Each of the 6 films that contain germanium in this table has its work function and density of states near the Fermi level from an optB86b-vdW calculation run in VASP 6.6.1. All geometries had first been relaxed with LDA, a different method from the one used here.

\begin{tabular}{lrrrr}
\hline
crystal & crystal structure & film & work function (eV) & DOS within 0.2 eV of the Fermi level (states/eV per atom) \\
\hline
PtMo2Ge(001) & – & 10 Å, Ge at the surface & 4.8 & 0.69 \\
MoSiGe(001) & – & 8 Å, Ge at the surface & 4.6 & 0.56 \\
AlNi3Ge2(100) & – & 8 Å, Al at the surface & 4.3 & 0.55 \\
NiGe(100) & – & 8 Å, Ge at the surface & 4.8 & 0.55 \\
Ni3SiGe2(100) & – & 8 Å, Si at the surface & 4.9 & 0.53 \\
Si3Ge3Sn2C2(11-20) & R3m & 7.4 Å & 4.5 & 0.30 \\
\hline
\end{tabular}

No other crystal in the table reaches the density of states near the Fermi level of PtMo2Ge(001), 0.69 states/eV per atom, and none falls below that of Si3Ge3Sn2C2(11-20), 0.30 states/eV per atom. There is no obvious trend linking work function to density of states near the Fermi level among these crystals. Among the 3 crystals that contain silicon, the mean density of states near the Fermi level is 0.46 states/eV per atom, compared with 0.60 states/eV per atom among the others.